# Calculated minimum direct gap, surface energy and ionisation energy for a set of films that contain silicon

Gathered in the table are 11 films that contain silicon, together with their minimum direct gap, surface energy and ionisation energy as calculated with GPAW using PBE.

```
crystal           crystal structure   film  minimum direct gap (eV)  surface energy (J/m²)  ionisation energy (eV)
Ga2SiTe(11-20)                 P3m1  4.1 Å                     1.61                   0.37                     5.2
HfSiO4(10-10)                P6_3mc  5.1 Å                     4.46                   0.41                     7.6
SrCaSi(001)                    Pnma  9.1 Å                     0.26                   0.61                     2.5
MgSiAs2(110)                  I-42d  6.3 Å                     0.39                   0.62                     5.0
Si2Ge2SnC(010)                   Cm  7.4 Å                     0.40                   0.66                     4.6
Si3GeSnC3(11-20)               P3m1  8.5 Å                     0.21                   0.74                     4.4
SrGaSiH(11-20)                 P3m1  8.4 Å                     0.75                   0.78                     4.1
SiGeO4(010)                      Cc  8.9 Å                     4.09                   0.83                     8.4
Si2GeC(010)                      Cm  6.9 Å                     0.45                   0.99                     5.0
TiSiC2(10-10)                P6_3mc  5.6 Å                     1.03                   1.75                     5.2
Si3SnC4(11-20)                 P3m1  8.1 Å                     0.33                   1.98                     5.0
```

Across the table, the surface energy and the minimum direct gap appear largely unrelated.